Point defects in crystals that contain silicon: defect formation energy, maximum shift of a host atom and outward shift of the neighbours

Below are 9 point defects in crystals that contain silicon. The defect formation energy, maximum shift of a host atom and outward shift of the neighbours shown for them are PBEsol results from GPAW.

| crystal | crystal structure | defect | defect formation energy (eV) | max. shift of a host atom (Å) | mean outward shift of neighbours (Å) |
|---|---|---|---|---|---|
| Si2GeSn | P3m1 | Sn-on-Ge antisite, cell of 36 atoms | 0.103 | 0.1 | 0.129 |
| Si7Ge3Sn2 | P3m1 | Ge-on-Si antisite (site 7 of 7), cell of 36 atoms | −0.063 | 0.1 | 0.043 |
| TiSiC2 | R3m | Ti vacancy, cell of 27 atoms | 7.718 | 0.2 | 0.031 |
| Ta2NbSi6 | C222 | Ta vacancy, cell of 35 atoms | 3.658 | 0.2 | −0.091 |
| Si5Ge4Sn3C4 | P3m1 | Sn vacancy (next to 3 C), cell of 47 atoms | 0.760 | 2.4 | −0.167 |
| MoSiC2 | P-4m2 | C vacancy, cell of 31 atoms | 0.150 | 0.3 | −0.190 |
| Si2GeC | P3m1 | C vacancy (site 1 of 2), cell of 31 atoms | 1.070 | 1.2 | −0.243 |
| SiGe3 | P-4m2 | Ge vacancy (next to 4 Ge), cell of 31 atoms | 2.594 | 0.4 | −0.346 |
| Si4Ge5Sn3 | P3m1 | Ge vacancy (site 5 of 5), cell of 35 atoms | 0.565 | 0.7 | −0.561 |

In the table, the Sn-on-Ge antisite in Si2GeSn has the largest outward shift of the neighbours. That value is 0.129 Å. At the other end sits the Ge vacancy in Si4Ge5Sn3, with −0.561 Å. The maximum shift of a host atom and the outward shift of the neighbours tend to go opposite ways. A larger maximum shift of a host atom usually comes with a smaller outward shift of the neighbours. There can be exceptions. Compare the Sn vacancy in Si5Ge4Sn3C4 with the Ge vacancy in SiGe3. The maximum shift of a host atom is 2.4 Å for the Sn vacancy in Si5Ge4Sn3C4 and 0.4 Å for the Ge vacancy in SiGe3. The outward shift of the neighbours is −0.167 Å for the Sn vacancy in Si5Ge4Sn3C4 and −0.346 Å for the Ge vacancy in SiGe3. So here the trend breaks, since the outward shift of the neighbours of the Sn vacancy in Si5Ge4Sn3C4 is larger.